**A table of maximum shift of a host atom and outward shift of the neighbours for zinc vacancies in crystals that contain oxygen**

Each row is one of 17 zinc vacancies in crystals that contain oxygen, with its maximum shift of a host atom and outward shift of the neighbours as calculated with PBE in VASP.

| crystal | crystal structure | defect | max. shift of a host atom (Å) | mean outward shift of neighbours (Å) |
|---|---|---|---|---|
| ZnCdO2 | Cm | Zn vacancy (site 3 of 3), cell of 35 atoms | 0.979 | 0.46 |
| MgZn3Cd2O6 | P3m1 | Zn vacancy (site 3 of 3), cell of 35 atoms | 0.643 | 0.52 |
| MgZn4CdO6 | P3m1 | Zn vacancy (site 3 of 4), cell of 35 atoms | 0.378 | 0.34 |
| ZnSiO3 | R32 | Zn vacancy, cell of 39 atoms | 0.375 | 0.06 |
| MgZnO2 | P3m1 | Zn vacancy (site 2 of 3), cell of 35 atoms | 0.327 | 0.27 |
| MgZn2O3 | P3m1 | Zn vacancy (site 4 of 4), cell of 35 atoms | 0.317 | 0.28 |
| Mg2Zn5O7 | R3m | Zn vacancy (site 1 of 5), cell of 41 atoms | 0.286 | 0.26 |
| Mg3ZnO4 | P-42m | Zn vacancy, −1% biaxial strain in the (001) plane, cell of 31 atoms | 0.272 | 0.27 |
| Zn5CdO6 | Pmm2 | Zn vacancy (site 2 of 3), cell of 23 atoms | 0.255 | 0.20 |
| Mg2ZnCdO4 | P3m1 | Zn vacancy, cell of 31 atoms | 0.228 | 0.19 |
| ZnBe3O4 | Amm2 | Zn vacancy, cell of 31 atoms | 0.222 | -0.01 |
| Zn3CdO4 | P3m1 | Zn vacancy (site 1 of 3), cell of 31 atoms | 0.218 | 0.19 |
| MgZnGe2O6 | Pmc2_1 | Zn vacancy, cell of 39 atoms | 0.198 | 0.13 |
| ZnIn2O4 | spinel | Zn vacancy, cell of 27 atoms | 0.184 | 0.18 |
| Mg3Zn2O5 | C2/m | Zn vacancy, cell of 29 atoms | 0.162 | 0.13 |
| ZnGa2O4 | spinel | Zn vacancy, cell of 27 atoms | 0.126 | 0.12 |
| Zn2SiO4 | I-42d | Zn vacancy, cell of 27 atoms | 0.125 | 0.12 |

On the whole, maximum shift of a host atom and outward shift of the neighbours go up together, in the sense that crystals whose maximum shift of a host atom is larger mostly have a larger outward shift of the neighbours. One exception is the Zn vacancy in ZnSiO3 against the Zn vacancy in Zn3CdO4: the Zn vacancy in ZnSiO3 has the larger maximum shift of a host atom (0.375 Å against 0.218 Å), yet its outward shift of the neighbours is smaller, 0.06 Å against 0.19 Å.